The table below lists the mean nearest-neighbour distance and net spin moment per atom of 7 films that contain chromium, as calculated with PBE in CP2K 2026.2.

```
crystal        crystal structure                    film  mean nearest-neighbour distance (Å)  net moment per atom (μB)
NbCrC2(001)                    –  9 Å, Cr at the surface                                 2.09                       0.5
Cr5S4O6(001)                   –   7 Å, S at the surface                                 1.89                       0.7
CrO2(001)                      –   7 Å, O at the surface                                 1.78                       0.7
Cr2AsP(010)                    –   7 Å, P at the surface                                 2.40                       1.4
CrAs(010)                      –  7 Å, As at the surface                                 2.48                       1.4
Cr2SbAs(010)                   –  7 Å, Sb at the surface                                 2.53                       1.5
BaCr2As2(101)             I4/mmm                   3.9 Å                                 2.63                       1.6
```

At the upper end of the range, BaCr2As2(101) reaches a net spin moment per atom of 1.6 μB. At the lower end stands NbCrC2(001), with 0.5 μB. A larger mean nearest-neighbour distance is, for the most part, accompanied by a larger net spin moment per atom. The comparison of NbCrC2(001) with CrO2(001) runs against this tendency. Although the mean nearest-neighbour distance of NbCrC2(001) is larger, at 2.09 Å compared with 1.78 Å, its net spin moment per atom of 0.5 μB is smaller than the 0.7 μB of CrO2(001). Taking separately the 4 crystals that contain arsenic, one obtains a mean net spin moment per atom of 1.5 μB. The other crystals give a mean of 0.6 μB.